# Volume per atom and density of crystals of space group R-3m

Using LAMMPS with EAM, the volume per atom and density were calculated for 17 crystals of space group R-3m. The table shows the results. One column is not a calculated result: the mean atomic mass, which is fixed by the formula.

| crystal | mean atomic mass (u) | volume per atom (Å³) | density (g/cm³) |
|---|---|---|---|
| Cu | 63.5 | 11.79 | 8.95 |
| AlAg | 67.4 | 16.72 | 6.70 |
| Zr2FeCo3 | 69.2 | 13.81 | 8.32 |
| CoNi6Pt | 75.8 | 11.19 | 11.24 |
| WMo3 | 117.9 | 15.75 | 12.43 |
| Co2Ag3 | 88.3 | 14.83 | 9.89 |
| CuAg | 85.7 | 14.94 | 9.52 |
| Al4CoNi3 | 42.9 | 11.44 | 6.22 |
| Ta2W3 | 182.7 | 16.64 | 18.23 |
| ZrAg | 99.5 | 20.40 | 8.10 |
| Zr2Co3Ni | 69.7 | 13.77 | 8.40 |
| W3Mo | 161.9 | 15.87 | 16.93 |
| Ta7Fe6 | 123.2 | 14.45 | 14.16 |
| FePd | 81.1 | 13.28 | 10.14 |
| Co2Ni4Pd | 65.6 | 11.67 | 9.33 |
| PdPt4 | 177.3 | 14.94 | 19.71 |
| Fe4Ni | 56.4 | 11.69 | 8.01 |

For the volume per atom, the extremes are ZrAg at 20.40 Å³ and CoNi6Pt at 11.19 Å³. A larger volume per atom mostly goes with a higher mean atomic mass in this table. AlAg goes against this tendency. Its volume per atom is larger than that of Ta7Fe6 (16.72 Å³ against 14.45 Å³), yet its mean atomic mass, 67.4 u, is lower than the 123.2 u of Ta7Fe6. Likewise, Cu does not fit the pattern when set beside CoNi6Pt. Its volume per atom is larger (11.79 Å³ against 11.19 Å³), yet the mean atomic mass of Cu is lower than that of CoNi6Pt, 63.5 u against 75.8 u. Although AlAg and Ta2W3 match closely in volume per atom, at 16.72 Å³ and 16.64 Å³, their mean atomic mass is clearly different, 67.4 u against 182.7 u. Averaged over the 5 crystals that contain nickel, the volume per atom is 11.95 Å³, compared with 15.29 Å³ for the rest.